# Distance to the site's neighbours and change in volume per atom of point defects in crystals that contain oxygen

Below are 13 point defects in crystals that contain oxygen. For each, distance to the site's neighbours and change in volume per atom were calculated with PET-MAD-S 1.6+D3(BJ), using UPET 0.3.1.

| crystal | crystal structure | defect | mean distance to neighbours (Å) | change in volume (%) |
|---|---|---|---|---|
| MgTa2O6 | P4_2/mnm | Nb-doped, cell of 36 atoms | 1.985 | 0.041 |
| Na2LiSbO4 | P-6m2 | Zn-doped, −1% biaxial strain in the (0001) plane, cell of 32 atoms | 1.978 | 0.997 |
| SnO2 | P4_2/mnm | Ta-doped, cell of 24 atoms | 1.999 | -0.328 |
| LiNbO2 | P6_3/mmc | V-doped, cell of 32 atoms | 2.076 | -1.792 |
| YAlO3 | Imma | Cd-doped, cell of 40 atoms | 2.334 | 0.030 |
| YNbO4 | P2/c | Ca-doped, cell of 24 atoms | 2.418 | 0.956 |
| AlInCdO4 | R3m | Ga-doped, cell of 28 atoms | 1.949 | 1.029 |
| Sr2HfSnO6 | I4/m | Al-doped, cell of 40 atoms | 1.952 | -2.173 |
| ZnCdO2 | Cm | 16.7% Ga | 1.868 | -3.471 |
| In2O3 | Pbcn | 12.5% Ga | 2.040 | -3.244 |
| MgZnO2 | Cm | 25% La, −2% biaxial strain in the (10-10) plane | 2.236 | 7.543 |
| RbCOF3 | P2_1/c | K-doped, cell of 48 atoms | 3.093 | -1.413 |
| SrZrO3 | Pnma | Ba-doped, cell of 40 atoms | 2.798 | 0.974 |

MgZnO2 with 25% La has the largest change in volume per atom in the table, 7.543 %. The smallest change in volume per atom belongs to ZnCdO2 with 16.7% Ga, with -3.471 %. The distance to the site's neighbours varies without clear relation to the change in volume per atom.